For 17 crystals of space group R-3m that contain platinum, the volume per atom and density were calculated with MACE-MPA-0, using MACE 0.3.16. The results are collected in the table that follows. Unlike the other columns, the mean atomic mass was not calculated but derived from each formula.

```
crystal,volume per atom (Å³),mean atomic mass (u),density (g/cm³)
Ni3PtSi8,14.2,49.65,5.79
Zn2PdPtO4,12.1,62.03,8.54
Co3PtSnS2,15.0,79.24,8.76
Fe4Pt,12.9,83.69,10.78
Mn3Fe5Pt2,12.8,83.42,10.83
CoPtO2,10.9,71.50,10.92
Co2Ni4Pt,11.9,78.25,10.93
PtTe,24.1,161.34,11.12
Ni4Pt,12.2,85.97,11.72
Ni3Pt,12.4,92.79,12.38
Ti2FePt3,15.8,122.80,12.90
Co2PtRh,13.4,103.96,12.91
ZnPt,15.0,130.23,14.44
CuPt,14.0,129.31,15.35
NiAgPt2,15.0,139.18,15.41
PtRu,14.7,148.07,16.72
Pd2Pt3,15.5,159.62,17.08
```

Of all the entries, PtTe shows the largest volume per atom and CoPtO2 the smallest: 24.1 Å³ against 10.9 Å³. Read row by row, the table suggests that the mean atomic mass mostly follows the volume per atom upward. The trend fails for Ni3PtSi8 against Ni4Pt: Ni3PtSi8 leads in volume per atom (14.2 Å³ against 12.2 Å³), but its mean atomic mass is lower (49.65 u against 85.97 u). Ni3PtSi8 and CuPt have nearly the same volume per atom, 14.2 Å³ and 14.0 Å³, but clearly different mean atomic masses: 49.65 u and 129.31 u.